For this exercise we take 7 films that contain fluorine and tabulate their surface energy, band gap, ionisation energy and electron affinity. Every value was calculated with PBEsol+D3(BJ), using SIESTA 5.4.2.

| crystal | crystal structure | film | surface energy (J/m²) | band gap (eV) | ionisation energy (eV) | electron affinity (eV) |
|---|---|---|---|---|---|---|
| LaAgF4(11-20) | R-3m | 8.3 Å | 0.76 | 2.618 | 5.053 | 2.4 |
| LaOF(0001) | R-3m | 20.1 Å | 1.31 | 4.105 | 5.624 | 1.5 |
| LuOF(0001) | R-3m | 6.2 Å | 1.55 | 4.673 | 6.448 | 1.8 |
| RbLaF4(11-20) | R-3m | 8.3 Å | 0.65 | 6.188 | 6.837 | 0.6 |
| SrF2(111) | fluorite | 13.3 Å | 0.70 | 6.820 | 7.400 | 0.6 |
| ZnHgF4(100) | Cmmm | 10.5 Å | 0.69 | 1.702 | 7.433 | 5.7 |
| KSbF6(001) | Fm-3m | 4.5 Å | 0.15 | 4.886 | 9.120 | 4.2 |

The ionisation energy is highest for KSbF6(001) (9.120 eV) and lowest for LaAgF4(11-20) (5.053 eV). Crystals with a higher surface energy tend, on the whole, to have a lower ionisation energy. Compare LuOF(0001) with LaAgF4(11-20). The surface energy of LuOF(0001) is higher (1.55 J/m² against 0.76 J/m²), while its ionisation energy is higher (6.448 eV against 5.053 eV). Taking the 3 crystals that contain lanthanum on their own, we find a mean ionisation energy of 5.838 eV. For the remainder the mean is 7.600 eV.